Calculated density, formation energy and lattice parameter a for crystals of the Cu3Au type that contain lithium

This table covers 7 crystals of the Cu3Au type that contain lithium. It shows density, formation energy and lattice parameter a. These were computed with PBEsol, using SIESTA. Unlike the other columns, the mean atomic mass is not computed. The formula gives it.

```
crystal  density (g/cm³)  formation energy (eV/atom)  mean atomic mass (u)  a (Å)
CaLi3               0.96                        0.06                  15.2  4.719
LiAl3               2.27                       −0.09                  22.0  4.007
Ca3Li               1.47                        0.05                  31.8  5.237
Li3La               2.53                        0.31                  39.9  4.718
Li3Ta               5.25                        0.93                  50.4  3.996
LiIn3               6.45                       −0.17                  87.8  4.489
LiAu3              15.60                       −0.34                 149.5  3.992
```

Ca3Li has the largest lattice parameter a, at 5.237 Å. LiAu3 has the smallest, at 3.992 Å. Density and lattice parameter a tend to move in opposite directions. Where the density is higher, the lattice parameter a is usually smaller. Ca3Li and CaLi3 are one exception. The density of Ca3Li is higher (1.47 g/cm³ against 0.96 g/cm³). But its lattice parameter a is larger (5.237 Å against 4.719 Å).